Using SIESTA with LDA, the work function and density of states near the Fermi level were calculated for 9 films that contain titanium. The table shows the results. Structures were not relaxed with the method used here but earlier, with PBEsol.

| crystal | crystal structure | film | work function (eV) | DOS within 0.2 eV of the Fermi level (states/eV per atom) |
|---|---|---|---|---|
| TiPdSi2(010) | P2_1/m | 3.5 Å | 4.6 | 0.832 |
| TiW6(110) | C2/m | 8.6 Å | 4.4 | 0.795 |
| TiCo(110) | CsCl type | 10.4 Å | 3.9 | 0.890 |
| HfTiSi2Ge2(110) | F222 | 6.5 Å | 4.7 | 0.477 |
| TiB2(11-20) | P6/mmm | 10.6 Å | 4.8 | 0.456 |
| TiMoN2(11-20) | P-6m2 | 7.1 Å | 4.0 | 0.641 |
| Ti2SiC(100) | Imm2 | 7.3 Å | 4.1 | 0.971 |
| Ti2N(110) | I4_1/amd | 5.8 Å | 2.9 | 0.986 |
| TiVC2(110) | P4/mmm | 10.5 Å | 4.2 | 0.434 |

Of all the crystals listed, TiB2(11-20) has the largest work function (4.8 eV) and Ti2N(110) the smallest (2.9 eV). A higher density of states near the Fermi level mostly goes with a smaller work function in this table. Against this tendency, TiPdSi2(010) has a higher density of states near the Fermi level than TiMoN2(11-20) (0.832 states/eV per atom against 0.641 states/eV per atom) and still a larger work function (4.6 eV against 4.0 eV). Take Ti2SiC(100) (density of states near the Fermi level 0.971 states/eV per atom, work function 4.1 eV) and Ti2N(110) (density of states near the Fermi level 0.986 states/eV per atom, work function 2.9 eV): nearly the same density of states near the Fermi level, but clearly different work function.